### Effective hole mass and band gap for a set of crystals that contain oxygen

For 9 crystals that contain oxygen, the table shows the effective hole mass and band gap. These were obtained from optB88-vdW calculations in CP2K 2026.2. All structures had first been relaxed with PBEsol.

```
crystal,structure,hole mass (mₑ),band gap (eV)
LaTa2AgO7,I-4m2,4.0,1.31
HfO2,P2_1/c,2.2,4.04
Y3TaO7,C222_1,1.9,3.59
Ta2O5,Pmm2,1.8,2.02
SrSc2HfO6,Imm2,1.2,3.90
LaLuO3,P3m1,1.2,4.14
La2SeO2,P-3m1,0.9,2.30
LiNbO2,P6_3/mmc,0.7,1.72
PbTiO3,P4mm,0.5,1.64
```

The effective hole mass ranges from 0.5 mₑ for PbTiO3 to 4.0 mₑ for LaTa2AgO7. No clear link between the band gap and the effective hole mass can be seen here. The 3 crystals that contain tantalum have a mean effective hole mass of 2.6 mₑ. For the others, the mean is 1.1 mₑ.